Table of mean nearest-neighbour distance and density for crystals of space group Pm

Calculated here with PET-MAD-S 1.6 in UPET 0.3.1: mean nearest-neighbour distance and density of 9 crystals of space group Pm, one row per crystal. The column for mean atomic mass is fixed by each formula and was not calculated.

```
crystal	mean nearest-neighbour distance (Å)	mean atomic mass (u)	density (g/cm³)
Pb2TeS	2.891	143.51	7.21
Ga4In6Sb3AsP6	2.523	79.69	5.02
Hf2TiNiSi4	2.442	71.98	7.73
AlGaIn2As2P2	2.452	67.27	4.62
Si4GeSnAs8	2.396	64.50	4.25
Si4Ge3Sn	2.416	56.12	4.10
Si5GeSn2C4	1.975	41.54	4.60
Si5Ge2C	2.176	37.21	3.44
MgZnO2	1.966	30.42	4.28
```

Pb2TeS has the largest mean nearest-neighbour distance of the set, 2.891 Å, while the smallest mean nearest-neighbour distance is that of MgZnO2, 1.966 Å. As a rule, though with exceptions, the mean atomic mass is higher in crystals whose mean nearest-neighbour distance is larger. An exception is AlGaIn2As2P2 against Hf2TiNiSi4. Its mean nearest-neighbour distance is larger (2.452 Å against 2.442 Å), yet its mean atomic mass is lower (67.27 u against 71.98 u).